Values of gap between filled and empty levels and outward shift of the neighbours for point defects in crystals that contain molybdenum

This table contains calculated gap between filled and empty levels and outward shift of the neighbours for 18 point defects in crystals that contain molybdenum. Method: r2SCAN+rVV10. Code: VASP.

| crystal | crystal structure | defect | gap between filled and empty levels (eV) | mean outward shift of neighbours (Å) |
|---|---|---|---|---|
| WMo3Te6Se2 | Pm | Se-on-Te antisite (site 1 of 6), cell of 24 atoms | 0.868 | -0.05 |
| W2Mo2Te5Se3 | P3m1 | W-on-Mo antisite (site 1 of 2), cell of 36 atoms | 0.683 | 0.00 |
| Mo2TeSe2S | P3m1 | Te vacancy, cell of 23 atoms | 0.515 | -0.08 |
| TaReMo2S8 | Pmm2 | S vacancy (site 2 of 4), cell of 23 atoms | 0.511 | -0.03 |
| WMo3Te8 | Imm2 | Te vacancy (site 4 of 4), cell of 23 atoms | 0.311 | -0.10 |
| Mo4Te5Se3 | Pm | Te vacancy (site 5 of 5), cell of 23 atoms | 0.295 | -0.08 |
| W3MoS8 | Pmm2 | S vacancy (site 4 of 4), cell of 23 atoms | 0.292 | -0.03 |
| WMo3Te5S3 | Cm | Mo vacancy (site 3 of 3), cell of 23 atoms | 0.245 | -0.14 |
| MoS2 | P6_3/mmc | Mo-on-S antisite, cell of 24 atoms | 0.220 | -0.04 |
| MoTe2 | P6_3/mmc | Te vacancy, cell of 23 atoms | 0.194 | -0.08 |
| MoSe2 | P6_3/mmc | Mo-on-Se antisite, cell of 24 atoms | 0.137 | -0.06 |
| MoSeS | P-6m2 | S vacancy, cell of 23 atoms | 0.107 | -0.02 |
| Mo4TeSe5S2 | P3m1 | S-on-Se antisite (site 2 of 5), cell of 36 atoms | 0.098 | -0.04 |
| Mo4Te3Se3S2 | P3m1 | Te vacancy (site 2 of 3), cell of 35 atoms | 0.080 | -0.07 |
| Mo4Te4Se3S | Pm | Se vacancy (site 1 of 3), cell of 23 atoms | 0.026 | -0.04 |
| WMoTe2Se2 | P3m1 | W-on-Se antisite (next to 3 Mo), cell of 24 atoms | 0.000 | -0.16 |
| WMoTeSe3 | P3m1 | W-on-Te antisite, cell of 24 atoms | 0.000 | -0.20 |
| Mo4Te6SeS | P3m1 | S-on-Mo antisite (site 4 of 4), cell of 36 atoms | 0.000 | 0.15 |

Extremes of outward shift of the neighbours: maximum 0.15 Å (the S-on-Mo antisite in Mo4Te6SeS), minimum -0.20 Å (the W-on-Te antisite in WMoTeSe3). No clear relation between outward shift of the neighbours and gap between filled and empty levels appears in this table.